# Table of crystals of space group Imm2 with densities of states near the Fermi level

What follows is a table of 9 crystals of space group Imm2. The densities of states near the Fermi level in it were calculated at the LDA level with VASP 6.6.1. The crystal structures were relaxed beforehand with r2SCAN, not with the method used for these values. The mean atomic mass isn't a calculated result. It follows directly from the chemical formula.

| crystal | DOS within 0.2 eV of the Fermi level (states/eV per atom) | mean atomic mass (u) |
|---|---|---|
| HfAu7Pt | 0.500 | 195 |
| GeSn2Pb3 | 0.252 | 155 |
| Cu2SnTe3 | 0.150 | 105 |
| GeSn | 0.125 | 96 |
| ZrHf2CN2 | 0.269 | 81 |
| Ge5Sn | 0.041 | 80 |
| Cu2GeSe3 | 0.152 | 73 |
| Si3GeSn2 | 0.079 | 66 |
| Ge5C | 0.073 | 63 |

The density of states near the Fermi level ranges from 0.041 states/eV per atom for Ge5Sn up to 0.500 states/eV per atom for HfAu7Pt. On the whole, density of states near the Fermi level and mean atomic mass rise together here. Where the density of states near the Fermi level is higher, the mean atomic mass is usually higher as well. Compare ZrHf2CN2 with Cu2SnTe3. Although ZrHf2CN2 has the higher density of states near the Fermi level, 0.269 states/eV per atom against 0.150 states/eV per atom, its mean atomic mass of 81 u is lower than that of Cu2SnTe3, 105 u. Likewise, Cu2GeSe3 does not follow the pattern when compared with GeSn. Its density of states near the Fermi level is higher, at 0.152 states/eV per atom against 0.125 states/eV per atom, while its mean atomic mass, at 73 u, is lower than that of GeSn, which is 96 u.